## Formation energy and mean nearest-neighbour distance, computed for crystals of space group P-4m2

Listed here are 13 crystals of space group P-4m2 with their formation energy and mean nearest-neighbour distance. The values come from calculations with r2SCAN, run in VASP. Mean atomic masses in the table come directly from the formulas, not from the calculations.

| crystal | formation energy (eV/atom) | mean nearest-neighbour distance (Å) | mean atomic mass (u) |
|---|---|---|---|
| Hg2TeSe | -0.205 | 2.74 | 151.9 |
| HgPbSe2 | -0.319 | 2.77 | 141.4 |
| Ge6SnPb5 | 0.216 | 2.73 | 132.5 |
| AgInTe2 | -0.367 | 2.79 | 119.5 |
| In3AuP2Te2 | -0.308 | 2.64 | 107.3 |
| YTaGa3Ag3 | -0.093 | 2.84 | 100.3 |
| HgSnS2 | -0.122 | 2.64 | 95.9 |
| Ga4SbP2N | -0.227 | 2.29 | 59.6 |
| GaIn3N4 | -0.216 | 2.09 | 58.8 |
| TaAsO4 | -1.982 | 2.02 | 53.3 |
| AlGaIn2N4 | -0.584 | 2.00 | 47.8 |
| MgZn3O4 | -1.967 | 1.97 | 35.6 |
| Si3GeO8 | -2.683 | 1.61 | 23.7 |

- The mean nearest-neighbour distance and the mean atomic mass mostly rise together in this table.
- Against the trend, YTaGa3Ag3 combines a larger mean nearest-neighbour distance than Hg2TeSe (2.84 Å versus 2.74 Å) with a lower mean atomic mass (100.3 u versus 151.9 u).
- The mean nearest-neighbour distance ranges from 1.61 Å for Si3GeO8 to 2.84 Å for YTaGa3Ag3.